## Net spin moment per atom and density of states near the Fermi level of films with (110) faces

Each row gives the net spin moment per atom and density of states near the Fermi level of one of 12 films with (110) faces, as calculated with WC in FLEUR MaX-R8.1. Structures had been relaxed with PBE before these calculations.

<table>
<tr><th>crystal</th><th>crystal structure</th><th>film</th><th>net moment per atom (μB)</th><th>DOS within 0.2 eV of the Fermi level (states/eV per atom)</th></tr>
<tr><td>Al2CoRh(110)</td><td>P4/mmm</td><td>8.3 Å</td><td>0.08</td><td>0.521</td></tr>
<tr><td>Co3Ir2Si5(110)</td><td>–</td><td>10 Å, Ir at the surface</td><td>0.17</td><td>0.478</td></tr>
<tr><td>CoSi(110)</td><td>–</td><td>10 Å, Co at the surface</td><td>0.20</td><td>0.630</td></tr>
<tr><td>Co2Pd7(110)</td><td>–</td><td>12 Å, Co at the surface</td><td>0.72</td><td>1.629</td></tr>
<tr><td>CoAu(110)</td><td>P4/mmm</td><td>9.8 Å</td><td>0.92</td><td>1.429</td></tr>
<tr><td>Co2PdPt(110)</td><td>Pmmm</td><td>8.7 Å</td><td>1.16</td><td>1.280</td></tr>
<tr><td>FeRu(110)</td><td>–</td><td>8 Å, Ru at the surface</td><td>1.34</td><td>1.313</td></tr>
<tr><td>Fe3Ru2(110)</td><td>–</td><td>10 Å, Ru at the surface</td><td>1.46</td><td>1.221</td></tr>
<tr><td>AlFe3(110)</td><td>Fm-3m</td><td>8.1 Å</td><td>1.66</td><td>0.999</td></tr>
<tr><td>FeCo2Pt(110)</td><td>–</td><td>8 Å, Pt at the surface</td><td>1.67</td><td>1.052</td></tr>
<tr><td>FeCo(110)</td><td>–</td><td>8 Å, Co at the surface</td><td>2.17</td><td>1.023</td></tr>
<tr><td>Fe(110)</td><td>–</td><td>8 Å, Fe at the surface</td><td>2.43</td><td>1.214</td></tr>
</table>

Of all entries, Fe(110) has the largest net spin moment per atom, at 2.43 μB, and Al2CoRh(110) the smallest, at 0.08 μB. Knowing the density of states near the Fermi level of a crystal in this table says little about its net spin moment per atom. The mean net spin moment per atom is 1.79 μB among the 6 crystals that contain iron and 0.54 μB among the rest. The density of states near the Fermi level hardly separates Fe3Ru2(110) (1.221 states/eV per atom) from Fe(110) (1.214 states/eV per atom). Their net spin moment per atom does: 1.46 μB against 2.43 μB.